The table lists 9 single layers that contain chlorine with their electron affinity, in-plane Young's modulus, minimum direct gap and ionisation energy. I calculated all values with PBEsol in GPAW 26.7.0.

| crystal | electron affinity (eV) | in-plane Young's modulus (N/m) | minimum direct gap (eV) | ionisation energy (eV) |
|---|---|---|---|---|
| Mg2Br3Cl | 3.19 | 28.37 | 3.461 | 6.648 |
| InCl3 | 4.15 | 18.26 | 4.000 | 8.133 |
| CaZnCl4 | 3.69 | 30.08 | 4.318 | 7.906 |
| ScCl3 | 4.24 | 19.37 | 3.887 | 8.130 |
| LiBiCl4 | 4.58 | 18.41 | 3.084 | 7.377 |
| ZnHgCl4 | 4.69 | 22.30 | 2.699 | 7.391 |
| CuCl | 4.05 | 21.29 | 1.373 | 5.423 |
| BiClO | 4.64 | 90.65 | 3.441 | 7.310 |
| SnCl2 | 4.39 | 15.79 | 3.011 | 6.597 |

The ionisation energy and the minimum direct gap tend to rise together in this table. I note an exception in ZnHgCl4 and Mg2Br3Cl. The ionisation energy is 7.391 eV for ZnHgCl4 and 6.648 eV for Mg2Br3Cl, and the minimum direct gap is 2.699 eV and 3.461 eV, so the minimum direct gap of ZnHgCl4 is smaller.